For 13 crystals of space group R-3c, we calculated band gap, mean nearest-neighbour distance and density with PBE, using VASP. The results are given in the following table. Band gaps calculated with PBE are usually smaller than measured ones.

```
crystal   band gap (eV)  mean nearest-neighbour distance (Å)  density (g/cm³)
NdAlO3            0.602                               2.0074             6.75
LuScS3            1.633                               2.4796             4.42
LaAl7Au3          0.000                               2.6742             7.38
GaInSe3           0.000                               2.6035             5.69
Mg4PdO6           1.969                               2.0250             4.06
LiWO3             0.000                               1.9831             7.40
Ni3C              0.000                               1.8844             7.88
RhH3              0.160                               1.7034             6.44
Ag2Br3            0.000                               2.7974             5.55
IrH3              0.696                               1.7248            11.62
CoH3              0.000                               1.5839             4.67
ScAlO3            3.943                               1.9302             4.10
CuOsO3            0.000                               1.9453             9.42
```

Comparing the mean nearest-neighbour distance with the density across the table reveals no consistent pattern. Of all entries, CoH3 shows the smallest mean nearest-neighbour distance, 1.5839 Å, and Ag2Br3 the largest, 2.7974 Å.